This table covers 9 crystals that contain silicon. The columns give volume per atom and density of states near the Fermi level, calculated with rMS-RPBEl using VASP. Unlike the other columns, the mean atomic mass follows from the formula and was not calculated.

\begin{tabular}{lrrr}
\hline
crystal & volume per atom (Å³) & DOS within 0.2 eV of the Fermi level (states/eV per atom) & mean atomic mass (u) \\
\hline
BaPtSi3 (I4mm) & 19.543 & 0.332 & 83 \\
TiSi (CsCl type) & 15.096 & 1.441 & 38 \\
TiSi (Pnma) & 14.910 & 0.290 & 38 \\
TiSi2 (I4/mmm) & 14.249 & 0.706 & 35 \\
WSi2 (I4/mmm) & 13.469 & 0.080 & 80 \\
MoSi2 (I4/mmm) & 13.428 & 0.078 & 51 \\
IrSi (CsCl type) & 13.206 & 1.138 & 110 \\
MnSi (CsCl type) & 10.677 & 0.963 & 42 \\
CoSi (CsCl type) & 10.665 & 0.569 & 44 \\
\hline
\end{tabular}

The density of states near the Fermi level ranges from 0.078 states/eV per atom for MoSi2 to 1.441 states/eV per atom for TiSi (CsCl type). In these data, the mean atomic mass does not follow the density of states near the Fermi level in any clear way.